## The maximum gap near the Fermi level and substitution energy of point defects in crystals that contain selenium

Here we turn to 13 point defects in crystals that contain selenium. Their maximum gap near the Fermi level and substitution energy, as calculated with PBEsol in VASP, are listed in the table that follows.

```
crystal      crystal structure                                                                defect  max. gap near the Fermi level (eV)  substitution energy (eV)
Ba2GeTe2Se2             P2_1/m                                             I-doped, cell of 28 atoms                               0.431                     -0.56
MgZn4Se4S                  R3m                                            Li-doped, cell of 30 atoms                               1.607                      0.19
Pb5Se4S                   R-3m                                            Al-doped, cell of 30 atoms                               0.470                      0.31
Mn2SeS                    R-3m                                             I-doped, cell of 28 atoms                               0.439                      0.83
Mg2SeS                   P-4m2                                            Cl-doped, cell of 32 atoms                               2.486                      0.99
ZnSe               zinc blende                                            Al-doped, cell of 32 atoms                               1.172                      1.00
Zn2CdSe3                  P3m1                                            Ga-doped, cell of 24 atoms                               0.401                      1.03
MgZnSeS                   P3m1                                            Cl-doped, cell of 36 atoms                               1.848                      1.16
Mg2Cd4TeSe5               P3m1                                            Zn-doped, cell of 48 atoms                               0.235                      1.25
GaInSe2                      –                                     Si-doped, sheet, cell of 36 atoms                               1.343                      1.57
ZnCd2Te2Se                P3m1                                            As-doped, cell of 24 atoms                               0.508                      1.72
TaCu2AgSe4               P-42m                                            Mo-doped, cell of 32 atoms                               0.882                      1.99
SrMgSe2                   R-3m  Rb-doped, −1.5% biaxial strain in the (0001) plane, cell of 28 atoms                               2.270                      3.25
```

Within this set of crystals, the substitution energy and the maximum gap near the Fermi level vary without any clear connection between them.

Here the defects are neutral, and any atoms added or removed are exchanged with the pure elements when computing their energies.